# Band gaps of crystals that contain germanium: calculated values

Calculations with rVV10 in Quantum ESPRESSO 7.5 gave the band gaps for 8 crystals that contain germanium, which are tabulated below. Prior to these calculations, the structures were relaxed with r2SCAN+rVV10. The column for mean atomic mass followed from the composition alone and did not depend on the calculations.

\begin{tabular}{lrr}
\hline
crystal & band gap (eV) & mean atomic mass (u) \\
\hline
ZnGe2H6 (P2\_1/c) & 2.358 & 24 \\
SiGeC (P-3m1) & 0.000 & 38 \\
SiGe8C7 (P3m1) & 0.000 & 43 \\
Ge2SeS (Pmn2\_1) & 0.985 & 64 \\
Ge4Se3S (Pm) & 0.923 & 70 \\
Ge2Sn2Se3S (Pm) & 0.545 & 81 \\
GePbC (P-3m1) & 0.000 & 97 \\
GeBi2Se4 (R3m) & 0.279 & 115 \\
\hline
\end{tabular}

The 3 crystals that contain carbon had a mean band gap of 0.000 eV, compared with 1.018 eV for the others. The values gave no indication of a clear link between the band gap and the mean atomic mass.